# Computed density, formation energy and mean nearest-neighbour distance for crystals of two elements

Each row is one of 7 crystals of two elements, and the columns give its density, formation energy and mean nearest-neighbour distance as calculated with r2SCAN using the unnamed code.

| crystal | structure | density (g/cm³) | formation energy (eV/atom) | mean nearest-neighbour distance (Å) |
|---|---|---|---|---|
| TiAl3 | Pmm2 | 3.352 | -0.2656 | 2.7769 |
| In4Ag | I4/mmm | 7.890 | 0.0107 | 3.1308 |
| V7Cu | Im-3m | 6.723 | 0.0511 | 2.5638 |
| Li13Ge5 | P-3m1 | 2.815 | -0.3920 | 2.5875 |
| PbSe2 | Fd-3m | 6.814 | -0.1109 | 2.8289 |
| NdGa3 | Cu3Au type | 7.235 | -0.5063 | 3.0608 |
| Nb7Ru | I4/mmm | 9.005 | -0.1472 | 2.8074 |

Crystals with a higher density mostly have a larger mean nearest-neighbour distance as well. One pair that goes against it is Nb7Ru (density 9.005 g/cm³, mean nearest-neighbour distance 2.8074 Å) and NdGa3 (density 7.235 g/cm³, mean nearest-neighbour distance 3.0608 Å). Nb7Ru has the higher density, yet its mean nearest-neighbour distance is smaller. In4Ag has the largest mean nearest-neighbour distance, 3.1308 Å, and V7Cu the smallest, 2.5638 Å.